## Calculated formation energy, effective hole mass, lattice parameter b and mean nearest-neighbour distance for crystals of space group P2/m that contain nitrogen

For 13 crystals of space group P2/m that contain nitrogen, the formation energy, effective hole mass, lattice parameter b and mean nearest-neighbour distance given below were obtained from r2SCAN calculations performed in VASP 6.6.1.

```
crystal,formation energy (eV/atom),hole mass (mₑ),b (Å),mean nearest-neighbour distance (Å)
Y5InN6,-1.676,0.45,3.443,2.4124
Y3Sc2InN6,-1.677,0.43,3.362,2.3292
YSc4InN6,-1.770,0.46,3.261,2.2746
ScInN2,-1.047,0.62,3.257,2.2723
YSc5N6,-2.149,0.35,3.238,2.2576
YSc4GaN6,-1.770,0.40,3.209,2.2355
YSc4AlN6,-1.932,0.37,3.194,2.2202
Sc3AlIn2N6,-1.235,0.34,3.166,2.2052
Sc5AlN6,-2.029,0.37,3.140,2.1971
ScAl2In3N6,-0.658,0.52,3.156,2.1745
YSc4BN6,-1.400,0.37,3.082,2.1175
YSc2Al3N6,-1.531,0.35,3.093,2.0478
YAl5N6,-1.394,0.54,2.975,2.0328
```

Crystals with a larger mean nearest-neighbour distance tend to have a larger lattice parameter b. Sc5AlN6 and ScAl2In3N6 depart from this tendency. Sc5AlN6 has the larger mean nearest-neighbour distance (2.1971 Å against 2.1745 Å), yet its lattice parameter b (3.140 Å) is smaller than that of ScAl2In3N6 (3.156 Å). A mean lattice parameter b of 3.121 Å is found for the 6 crystals that contain aluminium, against 3.265 Å for the rest.